Results for crystals of space group P-3m1: densities of states near the Fermi level

For 13 crystals of space group P-3m1, the table gives the densities of states near the Fermi level as calculated with PBE in GPAW. The crystal structures had been relaxed beforehand with PBEsol. Only the mean atomic mass is taken directly from the formula.

| crystal | mean atomic mass (u) | DOS within 0.2 eV of the Fermi level (states/eV per atom) |
|---|---|---|
| LiTiS2 | 29.7 | 0.49 |
| NbSiC2 | 36.3 | 0.19 |
| NbGaC2 | 46.7 | 0.12 |
| ZrNb2N3 | 53.2 | 0.41 |
| Li2Ag4O3 | 54.8 | 0.46 |
| CoCu | 61.2 | 0.56 |
| Zn3Se2S | 64.4 | 0.22 |
| ZrTaN2 | 75.0 | 0.42 |
| MgHfCu2Se4 | 80.7 | 0.45 |
| ZrTa2C3 | 81.5 | 0.28 |
| CaZn2Sb2 | 82.9 | 0.04 |
| CrPtTe4 | 126.2 | 0.30 |
| NbPb2SbTe6 | 139.5 | 0.62 |

No clear relation between density of states near the Fermi level and mean atomic mass emerges from the table. In the table, the highest density of states near the Fermi level belongs to NbPb2SbTe6 (0.62 states/eV per atom) and the lowest density of states near the Fermi level to CaZn2Sb2 (0.04 states/eV per atom).